This memo covers 14 crystals that contain strontium. For each one the table gives longitudinal speed of sound and elastic constant C12, as calculated with PBEsol in VASP 6.6.1.

```
crystal	structure	longitudinal speed of sound (km/s)	C12 (GPa)
KSr2AsI2	P-6m2	3.20	18.74
SrAg2Se2	P-3m1	3.52	42.92
SrMoS4	I4_1/a	3.89	30.93
SrGa2Ir3	P6/mmm	4.65	95.10
SrAl2	P6/mmm	4.82	22.27
SrHF	P4/nmm	5.02	34.09
SrMgFeH6	F-43m	5.18	28.39
Sr3NiO4	Pm-3m	5.76	57.52
SrAlSiH	P3m1	5.89	42.33
SrNi2O6	P-31m	5.91	101.78
Sr2ZnTeO6	Fm-3m	6.20	99.58
SrTi2PbO6	Fm-3m	6.99	115.89
Sr2MnFeO6	P4/mmm	7.31	100.72
Sr2NbAlO6	P4/mmm	7.79	96.71
```

In most cases a higher elastic constant C12 goes along with a higher longitudinal speed of sound. The trend breaks for SrAg2Se2 and SrMgFeH6. With 42.92 GPa against 28.39 GPa, the elastic constant C12 of SrAg2Se2 is higher, while its longitudinal speed of sound of 3.52 km/s is lower than the 5.18 km/s of SrMgFeH6. Taking the 6 crystals that contain oxygen as one group, their mean longitudinal speed of sound is 6.66 km/s, while the rest of the table averages 4.52 km/s.